# The lattice parameter a and density of states near the Fermi level of some crystals of space group P-3m1 that contain selenium

This table covers 11 crystals of space group P-3m1 that contain selenium. For each one it gives the lattice parameter a and density of states near the Fermi level. We calculated these with PBE+D3(BJ), using VASP.

| crystal | a (Å) | DOS within 0.2 eV of the Fermi level (states/eV per atom) |
|---|---|---|
| PtSnSe2S2 | 3.7266 | 0.11 |
| Zr3Te2Se4 | 3.7682 | 0.24 |
| ZrTaSe4 | 3.5379 | 0.43 |
| NbTeSe | 3.5320 | 1.00 |
| Pt2SnSe6 | 3.7956 | 0.17 |
| ZrTiSe2S2 | 3.5443 | 0.16 |
| ZrVSe2S2 | 3.4906 | 0.42 |
| LiZr3Se6 | 3.7090 | 0.29 |
| V3Se2S4 | 3.1956 | 0.63 |
| Ga2SeS2 | 3.6769 | 0.39 |
| GeSnSe4 | 3.7749 | 0.18 |

The largest lattice parameter a belongs to Pt2SnSe6, with 3.7956 Å. The smallest lattice parameter a belongs to V3Se2S4, with 3.1956 Å. In most cases, a larger lattice parameter a goes with a lower density of states near the Fermi level. There may be exceptions. Compare Zr3Te2Se4 with ZrTiSe2S2. The lattice parameter a is larger for Zr3Te2Se4 (3.7682 Å) than for ZrTiSe2S2 (3.5443 Å). But the density of states near the Fermi level of Zr3Te2Se4 (0.24 states/eV per atom) is higher than that of ZrTiSe2S2 (0.16 states/eV per atom). One more exception is Pt2SnSe6 compared with PtSnSe2S2. Its lattice parameter a is larger, 3.7956 Å against 3.7266 Å. Its density of states near the Fermi level is higher, 0.17 states/eV per atom against 0.11 states/eV per atom. We split the table into two groups. The 3 crystals that contain tin have a mean lattice parameter a of 3.7657 Å. The others average 3.5568 Å. The lattice parameter a of ZrTaSe4 (3.5379 Å) is close to that of NbTeSe (3.5320 Å). The density of states near the Fermi level is not close, though. It is 0.43 states/eV per atom for ZrTaSe4 and 1.00 states/eV per atom for NbTeSe.